# Electron affinity and ionisation energy for a set of films with (110) faces that contain antimony

PySCF calculations with PBE gave the electron affinity and ionisation energy of the 6 films with (110) faces that contain antimony in the table. Structures were relaxed beforehand with PBEsol.

| crystal | crystal structure | film | electron affinity (eV) | ionisation energy (eV) |
|---|---|---|---|---|
| GaSb(110) | zinc blende | 4.3 Å | 3.77 | 4.72 |
| LaSb(110) | rock salt | 4.6 Å | 3.18 | 3.87 |
| Sb4Te3Se3(110) | P-1 | 14.0 Å | 4.54 | 4.90 |
| Al3SbP2(110) | – | 12 Å, Sb at the surface | 4.42 | 4.44 |
| Ba2AgSb(110) | Heusler | 8.7 Å | 2.76 | 2.81 |
| In2SbAs(110) | – | 9 Å, Sb at the surface | 3.80 | 4.45 |

The electron affinity is largest for Sb4Te3Se3(110) (4.54 eV) and smallest for Ba2AgSb(110) (2.76 eV). A higher ionisation energy generally goes with a larger electron affinity here, though not in every case. An exception: GaSb(110) has a higher ionisation energy than Al3SbP2(110) (4.72 eV against 4.44 eV), yet its electron affinity is smaller (3.77 eV against 4.42 eV).